For 15 crystals of space group Cmme, the formation energy, maximum atomic spin moment and volume per atom given here come from PBE+U calculations run in VASP. Unlike the other columns, the mean atomic mass follows directly from the formula.

\begin{tabular}{lrrrr}
\hline
crystal & formation energy (eV/atom) & max. spin moment of an atom (μB) & volume per atom (Å³) & mean atomic mass (u) \\
\hline
LaTlFeO4 & -2.18 & 4.2 & 14.2 & 66.2 \\
EuZrF6 & -4.16 & 6.7 & 14.4 & 44.6 \\
BaMnF6 & -2.96 & 3.5 & 14.8 & 38.3 \\
LuCoSi2O7 & -2.93 & 1.9 & 10.4 & 36.6 \\
LaCoSi2O7 & -2.90 & 2.0 & 11.6 & 33.3 \\
LaCrSi2O7 & -3.14 & 2.9 & 11.7 & 32.6 \\
ScVGe2O7 & -2.58 & 1.9 & 10.9 & 32.1 \\
Ca2CoO3F & -2.75 & 2.9 & 12.6 & 29.4 \\
YCrSi2O7 & -3.15 & 2.9 & 10.8 & 28.1 \\
CaAl3NiO7 & -2.72 & 2.1 & 12.6 & 24.3 \\
SrMnB3O7 & -2.85 & 3.9 & 9.5 & 23.9 \\
MnGaB3O7 & -2.53 & 4.7 & 8.8 & 22.4 \\
MnNiB3O7 & -2.29 & 4.7 & 8.7 & 21.5 \\
CaNiB3O7 & -2.63 & 1.3 & 8.9 & 20.3 \\
MgFeB3O7 & -2.54 & 4.3 & 8.8 & 18.7 \\
\hline
\end{tabular}

The maximum atomic spin moment and the formation energy show no clear relation in this table.